The entries in the table are the effective electron mass and band gap of 7 crystals of space group Fm-3m, computed with r2SCAN in VASP. The geometries entering these calculations come from an earlier relaxation with PBE. No calculation enters the mean atomic mass. It follows from the formula of each crystal.

```
crystal    mean atomic mass (u)  electron mass (mₑ)  band gap (eV)
SrTi2SnO6                    40                 0.7            1.8
K2TaSbO6                     48                 0.3            2.7
Mg2HfTiO6                    37                 0.3            1.8
LiPb2IO6                     64                 0.8            2.8
ScTaPb2O6                    74                 0.3            3.0
TiSnPb2O6                    68                 0.3            3.0
Ba2TaAlO6                    58                 0.9            4.0
```

Taking the 3 crystals that contain titanium as one group and the rest as another, the mean band gap comes to 2.2 eV and 3.1 eV. The mean atomic mass and the band gap go roughly hand in hand: a higher mean atomic mass usually comes with a larger band gap. ScTaPb2O6 and Ba2TaAlO6 show that the rule can fail. The mean atomic mass is higher for ScTaPb2O6 (74 u) than for Ba2TaAlO6 (58 u), whereas the band gap is smaller for ScTaPb2O6 (3.0 eV) than for Ba2TaAlO6 (4.0 eV).

Calculations of this kind cannot tell us whether all of these crystals can actually be made, and some of them exist only on paper.